**Young's modulus, mean nearest-neighbour distance and density of crystals that contain barium**

We calculated the Young's modulus, mean nearest-neighbour distance and density of 10 crystals that contain barium. The method was r2SCAN. The calculations ran in the unnamed plane-wave code. The column with the mean atomic mass needs no calculation. The formula determines it.

| crystal | structure | Young's modulus (GPa) | mean nearest-neighbour distance (Å) | density (g/cm³) | mean atomic mass (u) |
|---|---|---|---|---|---|
| BaTaAlPbO6 | F-43m | 261.2 | 2.13 | 8.70 | 65 |
| BaMg2Hg3O6 | C2/m | 70.9 | 2.06 | 7.63 | 74 |
| Ba2GaSbO6 | P4/mmm | 243.5 | 2.14 | 7.03 | 56 |
| Ba2TiRuO6 | P4/mmm | 272.9 | 2.14 | 6.79 | 52 |
| BaHgO2 | R-3m | 30.1 | 2.15 | 6.44 | 92 |
| Ba2AlOsSe6 | Fm-3m | 63.9 | 2.71 | 6.37 | 97 |
| BaTaS3 | P6_3/mmc | 34.3 | 2.68 | 5.81 | 83 |
| BaSrO2 | P-6m2 | 98.6 | 2.63 | 5.71 | 64 |
| BaHfS3 | cubic perovskite | 118.1 | 2.70 | 5.49 | 82 |
| BaBe3O4 | P-62c | 207.0 | 1.73 | 4.39 | 29 |

No crystal in the table has a Young's modulus above that of Ba2TiRuO6, which is 272.9 GPa. No crystal has one below that of BaHgO2, which is 30.1 GPa. Compare the Young's modulus with the mean atomic mass. Where the Young's modulus is higher, the mean atomic mass tends to be lower. The tendency does not hold for BaTaAlPbO6 and BaBe3O4. The Young's modulus of BaTaAlPbO6 is 261.2 GPa, that of BaBe3O4 is 207.0 GPa. The mean atomic mass of BaTaAlPbO6 is 65 u, that of BaBe3O4 is 29 u, so it is higher for BaTaAlPbO6.